### The volume per atom and band gap of crystals of space group R3m that contain chlorine

The table below lists the volume per atom and band gap of 10 crystals of space group R3m that contain chlorine, all calculated with r2SCAN in VASP 6.6.1. Keep in mind that these calculations say nothing about whether every crystal here can be made, and some are known only on paper.

```
crystal	volume per atom (Å³)	band gap (eV)
KClO3	15.9	5.6
Na2Hf3Cl8	22.9	0.5
NaAgBrCl	23.3	2.9
Na2Zr3Cl8	23.6	0.6
K2SeBr3Cl3	29.6	2.3
CsAlBr2Cl2	30.8	1.3
CsGeCl3	32.1	2.3
RbYBr2Cl2	32.2	4.6
RbSe3Cl	34.0	1.1
CsKICl	43.5	4.4
```

Of all the crystals in the table, CsKICl has the largest volume per atom at 43.5 Å³, while KClO3 has the smallest volume per atom at 15.9 Å³. The band gap does not follow the volume per atom in any obvious way across this set of crystals. NaAgBrCl and Na2Zr3Cl8 have nearly the same volume per atom (23.3 Å³ and 23.6 Å³), but their band gap differs clearly (2.9 eV against 0.6 eV). The 3 crystals that contain caesium have a mean volume per atom of 35.5 Å³. The others average 25.9 Å³.